Computed maximum zone-centre phonon frequency without LO shift and elastic constant C13 of crystals that contain nickel

For 15 crystals that contain nickel, the table gives the maximum zone-centre phonon frequency without LO shift and elastic constant C13, as calculated with EAM in LAMMPS.

| crystal | structure | max. phonon at Γ, no LO shift (cm⁻¹) | C13 (GPa) |
|---|---|---|---|
| Al3CoNi | R3m | 356.2 | 58.62 |
| Co2NiCu3 | P4/mmm | 301.7 | 120.46 |
| CoNi2Pt | R-3m | 298.4 | 124.18 |
| Co2NiAg | P4mm | 278.3 | 125.54 |
| Co3Ni3Cu2 | P-4m2 | 309.9 | 141.38 |
| Fe2NiPt | R3m | 278.2 | 91.43 |
| FeCo4Ni | P3m1 | 312.2 | 99.26 |
| Fe2CoNi2 | I4/mmm | 289.9 | 136.76 |
| FeCo2Ni4Pt | P4mm | 306.9 | 164.37 |
| Fe8Ni3Cu | P-3m1 | 280.3 | 67.99 |
| FeCo2Ni3 | P4mm | 314.0 | 146.40 |
| Fe4Ni | R-3m | 283.3 | 87.26 |
| FeNi4Au2 | R-3m | 284.6 | 89.93 |
| Co10NiCu | P3m1 | 317.9 | 110.18 |
| Fe2Co2Ni | I4mm | 284.1 | 156.10 |

In this table, elastic constant C13 and maximum zone-centre phonon frequency without LO shift show no clear relation. Of the crystals, 11 contain cobalt. Their mean maximum zone-centre phonon frequency without LO shift is 306.3 cm⁻¹, against 281.6 cm⁻¹ for the others.